Here we look at 6 crystals of space group I-42m that contain sulfur. Their band gap and formation energy were calculated with PBEsol, using GPAW, and are collected in the table.

<table>
<tr><th>crystal</th><th>band gap (eV)</th><th>formation energy (eV/atom)</th></tr>
<tr><td>Li3SbS4</td><td>2.10</td><td>−0.849</td></tr>
<tr><td>SrCu2SiS4</td><td>1.32</td><td>−0.922</td></tr>
<tr><td>NaAlHg2S4</td><td>1.00</td><td>−0.710</td></tr>
<tr><td>MnAg2GeS4</td><td>0.26</td><td>−0.146</td></tr>
<tr><td>NiCu2SnS4</td><td>0.00</td><td>−0.365</td></tr>
<tr><td>Cu2ZnSnS4</td><td>0.00</td><td>−0.495</td></tr>
</table>

On the whole, the formation energy decreases as the band gap increases. Not every pair follows this. Although MnAg2GeS4 has a larger band gap than Cu2ZnSnS4 (0.26 eV against 0.00 eV), its formation energy is higher (−0.146 eV/atom against −0.495 eV/atom).